Results for the transverse speed of sound, elastic constant C11 and mean nearest-neighbour distance of crystals that contain phosphorus

Calculations with PET-MAD-S 1.6 in UPET gave the transverse speed of sound, elastic constant C11 and mean nearest-neighbour distance for 17 crystals that contain phosphorus, which are tabulated below.

| crystal | transverse speed of sound (km/s) | C11 (GPa) | mean nearest-neighbour distance (Å) |
|---|---|---|---|
| Al3As2P (I-4m2) | 3.59 | 136 | 2.42 |
| Al2GaSbP2 (P3m1) | 3.23 | 124 | 2.41 |
| Nb2AsP (P-6m2) | 3.89 | 250 | 2.56 |
| Ga3In3AsP5 (P3m1) | 2.84 | 123 | 2.44 |
| Al2InPN2 (P3m1) | 3.82 | 198 | 2.04 |
| TaP (P-62m) | 2.29 | 180 | 2.43 |
| Ga2InSb2P (I-4m2) | 2.31 | 94 | 2.57 |
| Ga8Sb3As2P3 (P3m1) | 2.75 | 114 | 2.45 |
| CdPbP2 (I-42d) | 1.96 | 74 | 2.58 |
| Ga2AsP (P-4m2) | 3.07 | 138 | 2.40 |
| Al3SbAsP (P3m1) | 3.19 | 114 | 2.46 |
| Al2AsP (P3m1) | 3.79 | 140 | 2.40 |
| Au4PbP10 (R3m) | 2.36 | 129 | 2.29 |
| SnP (P-3m1) | 1.89 | 65 | 2.42 |
| La4SbP3 (Pm-3m) | 2.80 | 150 | 3.08 |
| NbP (WC type) | 4.18 | 263 | 2.54 |
| CdSnP2 (I-42d) | 2.34 | 83 | 2.54 |

The highest elastic constant C11 in the table was found for NbP, at 263 GPa, and the lowest for SnP, at 65 GPa. In general, a higher elastic constant C11 went together with a higher transverse speed of sound, although not in every case.

One deviation concerned TaP and Al3SbAsP. Although TaP had the higher elastic constant C11, with 180 GPa against 114 GPa, its transverse speed of sound (2.29 km/s) was lower than that of Al3SbAsP (3.19 km/s). A second deviation was observed for La4SbP3, whose elastic constant C11 of 150 GPa exceeded the 124 GPa of Al2GaSbP2, and whose transverse speed of sound of 2.80 km/s was nonetheless lower than that of Al2GaSbP2 (3.23 km/s). These results did not indicate whether all listed crystals are accessible in practice, and some of them have been described only on paper.